Point defects in crystals that contain cobalt: change in volume per atom and maximum atomic spin moment

Shown below are 8 point defects in crystals that contain cobalt with their change in volume per atom and maximum atomic spin moment. All values were calculated with PBEsol using VASP.

```
crystal      crystal structure                                           defect  change in volume (%)  max. spin moment of an atom (μB)
FeCoNiPd                  Pmmm                                         12.5% Ag                  1.50                             2.850
Fe3Co2Ni7                 Pmmm                                         14.3% Au                  5.78                             2.813
CoCu                 NiAs type                       Fe-doped, cell of 36 atoms                 -0.05                             2.564
Co3NiSi4                P4/mmm                                         16.7% Fe                  0.16                             0.994
CoSi                 CsCl type                       Cu-doped, cell of 32 atoms                  0.82                             0.561
Al2CoAg                 P4/mmm  12.5% Ni, −3% biaxial strain in the (001) plane                  0.52                             0.382
NbCoSb            half-Heusler                       As-doped, cell of 24 atoms                 -1.37                             0.174
Al5Co2Ni2Ir                R3m                                           20% Sn                  5.43                             0.128
```

The largest change in volume per atom in the table belongs to Fe3Co2Ni7 with 14.3% Au (5.78 %), the smallest to As-doped NbCoSb (-1.37 %). There is no obvious connection here between the change in volume per atom and the maximum atomic spin moment. On average, the change in volume per atom is 3.22 % for the 4 crystals that contain nickel and -0.02 % for the rest.